Listed below are 9 crystals that contain sodium together with their bulk modulus, elastic constant C44, shear modulus and effective hole mass. These values were obtained from PBEsol calculations in GPAW.

| crystal | structure | bulk modulus (GPa) | C44 (GPa) | shear modulus (GPa) | hole mass (mₑ) |
|---|---|---|---|---|---|
| NaCuS | P4/nmm | 54 | 28.23 | 28.5 | 0.277 |
| NaLiS | P6_3/mmc | 33 | 25.29 | 22.9 | 0.682 |
| Na2Zn2SeC | P4mm | 29 | 14.72 | 23.1 | 0.759 |
| NaLi5Sb2 | P3m1 | 28 | 14.38 | 20.9 | 0.422 |
| NaBeBi | P6_3/mmc | 32 | 11.18 | 22.0 | 0.162 |
| KNaI2 | R-3m | 15 | 10.84 | 7.4 | 0.893 |
| NaBr | rock salt | 22 | 9.35 | 12.2 | 0.957 |
| Na3PSe4 | P-42_1c | 23 | 4.77 | 7.8 | 0.728 |
| Na2CdSiS4 | I-42m | 41 | 1.32 | 6.7 | 1.268 |

As a rule, though not without exceptions, the crystals with the larger effective hole mass are those with the lower shear modulus. One exception is Na2Zn2SeC, compared with NaLi5Sb2. Although the effective hole mass of Na2Zn2SeC is larger (0.759 mₑ against 0.422 mₑ), its shear modulus (23.1 GPa) is higher than that of NaLi5Sb2 (20.9 GPa).